The table lists the density, volume per atom and minimum direct gap of 9 crystals that contain arsenic. All values were calculated with vdW-DF-cx in SIESTA.

\begin{tabular}{lrrr}
\hline
crystal & density (g/cm³) & volume per atom (Å³) & minimum direct gap (eV) \\
\hline
In6AsP5 (R3) & 4.77 & 26.64 & 0.375 \\
ScPdAs (half-Heusler) & 6.64 & 18.86 & 0.713 \\
Al8Sb3As5 (Cm) & 3.86 & 25.70 & 0.816 \\
Ca3SbAs (Pmm2) & 2.97 & 35.46 & 0.820 \\
Cu3AsS3 (R3c) & 4.96 & 17.30 & 1.149 \\
Ag3AsS3 (R3c) & 5.74 & 20.45 & 1.279 \\
Na3AsS3 (R3c) & 2.56 & 22.20 & 2.270 \\
MgBe2As2 (P-3m1) & 3.96 & 16.11 & 2.606 \\
LiAsO3 (R-3) & 4.36 & 9.89 & 3.231 \\
\hline
\end{tabular}

As a rule, the minimum direct gap is smaller where the volume per atom is larger. The rule is not strict. Compare Ca3SbAs and ScPdAs. The volume per atom of Ca3SbAs is larger: 35.46 Å³ against 18.86 Å³. But its minimum direct gap is larger: 0.820 eV against 0.713 eV. Of all entries, Ca3SbAs has the largest volume per atom: 35.46 Å³. At the other end is LiAsO3, with 9.89 Å³.